# Calculated mean nearest-neighbour distance and minimum direct gap of crystals that contain tellurium

Using GPAW 26.7.0 with RPBE, we calculated the mean nearest-neighbour distance and minimum direct gap of 11 crystals that contain tellurium. The results are tabulated here.

| crystal | structure | mean nearest-neighbour distance (Å) | minimum direct gap (eV) |
|---|---|---|---|
| ZnTe | zinc blende | 2.707 | 1.06 |
| MgSnTeSe | P3m1 | 2.770 | 0.73 |
| MgTe | wurtzite | 2.845 | 2.44 |
| Zn3TeSeS | P3m1 | 2.484 | 0.41 |
| ZnCd2Te3 | I-4m2 | 2.813 | 0.69 |
| ZnTe | wurtzite | 2.704 | 1.09 |
| Cd2TeSe | R3m | 2.762 | 0.28 |
| PbTe | rock salt | 3.319 | 0.92 |
| BeTe | zinc blende | 2.476 | 3.60 |
| Cd2TeSe | P3m1 | 2.775 | 0.28 |
| CdTe | wurtzite | 2.899 | 0.65 |

With 3.319 Å, the mean nearest-neighbour distance of PbTe is the largest in the set. At the other end, BeTe has 2.476 Å. The tabulated values show no consistent link between mean nearest-neighbour distance and minimum direct gap. Zn3TeSeS and BeTe have nearly equal mean nearest-neighbour distances (2.484 Å and 2.476 Å) but clearly different minimum direct gaps (0.41 eV and 3.60 eV).